Table of crystals of space group Pmmm with their net spin moments per atom

I calculated the net spin moments per atom for 8 crystals of space group Pmmm with PBE, using VASP 6.6.1, and put the results in the table below. For the geometries, I used structures that had already been relaxed with PBEsol, a different method. Mean atomic mass is just worked out from the formula, so it isn't a computed result like the other columns.

| crystal | net moment per atom (μB) | mean atomic mass (u) |
|---|---|---|
| Cr4CN3 | 0.853 | 33 |
| MnFeNi2 | 0.000 | 57 |
| Ni3Pd2Pt3 | 0.415 | 122 |
| CdFeTeO | 0.000 | 78 |
| MnFe3Pd2Pt2 | 1.675 | 103 |
| Mn3In2Re3C2 | 0.723 | 98 |
| MnFe3Co2Pt2 | 1.872 | 91 |
| Fe3CoNi5Pt3 | 1.251 | 92 |

The mean atomic mass and the net spin moment per atom don't appear to be related in any obvious way here. Taking the 4 crystals that contain platinum as one group, their mean net spin moment per atom is 1.303 μB, while the other crystals average 0.394 μB.